This page gives calculated density of states near the Fermi level and defect formation energy for 16 point defects in crystals that contain hafnium. The calculations were done in VASP 6.6.1 at the r2SCAN level.

| crystal | crystal structure | defect | DOS within 0.4 eV of the Fermi level (states/eV per atom) | defect formation energy (eV) |
|---|---|---|---|---|
| ZrHfTiN3 | Imm2 | N vacancy (site 1 of 3), cell of 29 atoms | 0.4 | 3.5 |
| Hf2Ti3N5 | I4/mmm | N vacancy (next to 1 Hf and 5 Ti), cell of 49 atoms | 0.4 | 3.1 |
| HfTi2CN2 | Imm2 | Hf vacancy, cell of 29 atoms | 0.3 | 4.7 |
| Hf4C3N | Pm-3m | N-on-C antisite, cell of 32 atoms | 0.2 | −1.9 |
| Hf3GaC | Cmcm | C vacancy, cell of 29 atoms | 0.5 | 3.2 |
| Hf6C5 | C2/m | Hf vacancy (site 1 of 2), cell of 32 atoms | 0.2 | 5.3 |
| Hf6Al2CN | C2/m | Al-on-Hf antisite (next to 1 C and 1 N), cell of 30 atoms | 0.5 | 1.8 |
| HfTiNb2Si4 | R3m | Hf vacancy, cell of 31 atoms | 0.5 | 3.5 |
| Hf5Si2C3 | R-3m | C vacancy (site 2 of 2), cell of 29 atoms | 0.4 | 3.5 |
| HfTi7Si8 | Pm | Si vacancy (site 8 of 8), cell of 31 atoms | 0.5 | 2.7 |
| ZrHfAl4C5 | R3m | Hf-on-Al antisite (site 2 of 4), cell of 33 atoms | 0.1 | −0.5 |
| Hf2Ti5N7 | C2/m | N vacancy (site 4 of 4), cell of 27 atoms | 0.4 | 3.5 |
| Hf5Ga3 | P6_3/mcm | Hf vacancy (8-fold site), cell of 31 atoms | 0.7 | 1.9 |
| ZrHf3Ti2N6 | C2/m | Ti vacancy, cell of 23 atoms | 0.3 | 2.4 |
| Hf3As2S3 | P-62m | As-on-S antisite, cell of 24 atoms | 0.2 | 2.3 |
| Hf2Mo2C3 | R3m | C vacancy (site 1 of 3), cell of 27 atoms | 0.4 | 2.1 |

We see no clear connection between the defect formation energy and the density of states near the Fermi level here. The Hf vacancy in Hf6C5 comes out with the highest defect formation energy, at 5.3 eV, while the N-on-C antisite in Hf4C3N has the lowest defect formation energy, at −1.9 eV.